Below are the calculated maximum shift of a host atom and density of states near the Fermi level of 12 point defects in crystals that contain silicon. All values were obtained with r2SCAN in VASP.

| crystal | crystal structure | defect | max. shift of a host atom (Å) | DOS within 0.4 eV of the Fermi level (states/eV per atom) |
|---|---|---|---|---|
| MoSiC2 | P-4m2 | C vacancy, cell of 31 atoms | 0.356 | 0.574 |
| Si3Sn | C2/m | Sn interstitial, cell of 33 atoms | 1.479 | 0.179 |
| TiSi2 | Cmcm | Si vacancy (8-fold site), cell of 29 atoms | 0.086 | 0.310 |
| Si11C | Cm | O interstitial, cell of 37 atoms | 0.471 | 0.060 |
| Si7C | P-43m | Si-on-C antisite, cell of 32 atoms | 0.348 | 0.030 |
| TiMoSi4 | P2/c | Mo vacancy, cell of 23 atoms | 0.169 | 0.333 |
| HfTi2NbSi8 | Pm | Si vacancy (site 7 of 8), cell of 23 atoms | 0.106 | 0.296 |
| Ti3IrSi4 | Pm | Si vacancy (site 4 of 4), cell of 31 atoms | 0.195 | 0.554 |
| Si2GeSn | P3m1 | Sn-on-Si antisite (next to 3 Ge and 1 Si), cell of 32 atoms | 0.158 | 0.072 |
| IrSi2 | fluorite | N interstitial, cell of 49 atoms | 0.593 | 0.318 |
| CoNi3Si8 | I4/mmm | Ni vacancy (site 1 of 2), cell of 23 atoms | 0.105 | 0.232 |
| TiTaSi4 | P2_1/m | Ti vacancy, cell of 23 atoms | 0.140 | 0.277 |

No consistent relation between the maximum shift of a host atom and the density of states near the Fermi level is apparent here. The C vacancy in MoSiC2 shows the highest density of states near the Fermi level, 0.574 states/eV per atom, while the Si-on-C antisite in Si7C shows the lowest density of states near the Fermi level, 0.030 states/eV per atom.